Listed below are the formation energy and elastic constant C13 of 10 crystals of space group I4_1md. All values were calculated with MACE-MPA-0 using MACE 0.3.16.

| crystal | formation energy (eV/atom) | C13 (GPa) |
|---|---|---|
| NbN | -0.99 | 218.78 |
| TiMoN | -0.88 | 189.64 |
| TiRuO4 | -2.11 | 173.68 |
| MnMoB2 | -0.48 | 160.58 |
| IrSnO4 | -1.30 | 151.94 |
| NbP | -0.98 | 127.85 |
| ScTaO4 | -3.34 | 125.58 |
| GePbO4 | -1.30 | 117.37 |
| NbAs | -0.65 | 115.62 |
| MoAs | -0.18 | 105.01 |

No systematic connection between the elastic constant C13 and the formation energy can be made out from the values listed. In the series NbN 218.78 GPa, NbP 127.85 GPa, NbAs 115.62 GPa, one element moves down its group at each step, and the elastic constant C13 falls each time.